**Results for crystals that contain antimony: minimum direct gaps**

We calculated the minimum direct gaps of 9 crystals that contain antimony. The calculations used HSE06 and were run in the unnamed plane-wave code. All structures come from an earlier relaxation with r2SCAN+rVV10. The mean atomic mass column is not computed. It is fixed by the chemical formula.

```
crystal      structure  mean atomic mass (u)  minimum direct gap (eV)
Sb2Se3            Pnma                    96                    1.428
Ga2GeSb2S7        P3m1                    57                    1.115
ScGe2SbS5         P3m1                    52                    1.076
Ga2GeSb2Se7       P3m1                    84                    0.767
Sb2TeSe2           R3m                   106                    0.612
BiSb3Te2Se4         Cm                   115                    0.594
Bi4Sb2Te8S        C2/m                   142                    0.585
GeBiSbTe4          R3m                   131                    0.523
GeSb2Te4           R3m                   118                    0.448
```

The minimum direct gap and the mean atomic mass tend to move in opposite directions. A larger minimum direct gap usually comes with a lower mean atomic mass. Sb2Se3 and ScGe2SbS5 break the tendency. With 1.428 eV, Sb2Se3 has a larger minimum direct gap than ScGe2SbS5, which has 1.076 eV. Yet the mean atomic mass of Sb2Se3, 96 u, is higher than that of ScGe2SbS5, 52 u. Likewise, Bi4Sb2Te8S and GeSb2Te4 run against the tendency. For Bi4Sb2Te8S, the minimum direct gap is 0.585 eV and the mean atomic mass is 142 u. For GeSb2Te4, the values are 0.448 eV and 118 u. So Bi4Sb2Te8S has the larger minimum direct gap but the higher mean atomic mass. Of the crystals in the table, 5 contain tellurium. They average 0.552 eV in minimum direct gap. The remaining crystals average 1.097 eV. The largest minimum direct gap belongs to Sb2Se3, at 1.428 eV. The smallest belongs to GeSb2Te4, at 0.448 eV.